# Calculated transverse speed of sound and formation energy, crystals of space group Cm

For 9 crystals of space group Cm I ran SevenNet-0 calculations in SevenNet 0.13.0. The table gives the resulting transverse speed of sound and formation energy. The mean atomic mass is not a calculated result. It follows from the formula.

```
crystal     transverse speed of sound (km/s)  formation energy (eV/atom)  mean atomic mass (u)
CuAgSi4Sb6                             1.407                       0.159                  84.5
In2Se2S                                1.493                      -0.527                  83.9
AlGaInAs3                              2.222                      -0.361                  72.7
Sn4Se3S5                               1.794                      -0.368                  72.7
Zr2HfNb2N5                             3.188                      -1.458                  61.7
HfGeSn2O8                              2.741                      -2.073                  51.4
Mg2ZnCd3O6                             2.358                      -1.633                  45.6
Mg3In2GeO8                             3.259                      -2.112                  35.9
Sc5InO9                                3.485                      -3.179                  32.2
```

Crystals with a higher transverse speed of sound mostly have a lower mean atomic mass. Zr2HfNb2N5 and Mg2ZnCd3O6 go against this. Zr2HfNb2N5 has the higher transverse speed of sound (3.188 km/s against 2.358 km/s), yet its mean atomic mass is higher: 61.7 u against 45.6 u. Averaged over the 4 crystals that contain oxygen, the transverse speed of sound is 2.961 km/s. For the others it is 2.021 km/s.